A table of films that contain germanium with density of states near the Fermi level and work function

This table lists 11 films that contain germanium. For each one it gives the density of states near the Fermi level and work function. All values were calculated with rVV10 in VASP 6.6.1. Before these runs, the structures had already been relaxed, using PBEsol.

| crystal | crystal structure | film | DOS within 0.2 eV of the Fermi level (states/eV per atom) | work function (eV) |
|---|---|---|---|---|
| FeGe(001) | P2_13 | 9.2 Å | 1.0 | 4.57 |
| VGeSn(010) | Fdd2 | 11.2 Å | 0.9 | 4.40 |
| Ca3Co6Ge2As4(101) | – | 11 Å, Ge at the surface | 0.8 | 4.53 |
| Hf3Ge2(100) | P4/mbm | 14.2 Å | 0.8 | 4.14 |
| Ti2Pt2Si3Ge(010) | – | 11 Å, Ge at the surface | 0.7 | 4.18 |
| TaGe2(0001) | P6_222 | 6.7 Å | 0.7 | 4.44 |
| MnAlGe(100) | P4/nmm | 9.6 Å | 0.6 | 4.65 |
| NiGe(100) | – | 8 Å, Ge at the surface | 0.6 | 4.77 |
| Ni3SiGe2(100) | – | 8 Å, Si at the surface | 0.5 | 4.91 |
| SiGeC(010) | Imm2 | 6.8 Å | 0.2 | 4.79 |
| Ge2Sn2H(0001) | – | 14 Å, H-capped, H at the surface | 0.0 | 4.61 |

Now compare the density of states near the Fermi level with the work function. A higher density of states near the Fermi level mostly comes with a smaller work function. But look at FeGe(001) and Ti2Pt2Si3Ge(010). FeGe(001) has the higher density of states near the Fermi level, 1.0 states/eV per atom against 0.7 states/eV per atom. Yet its work function is larger: 4.57 eV against 4.18 eV. For the density of states near the Fermi level, the two ends are FeGe(001) at 1.0 states/eV per atom and Ge2Sn2H(0001) at 0.0 states/eV per atom.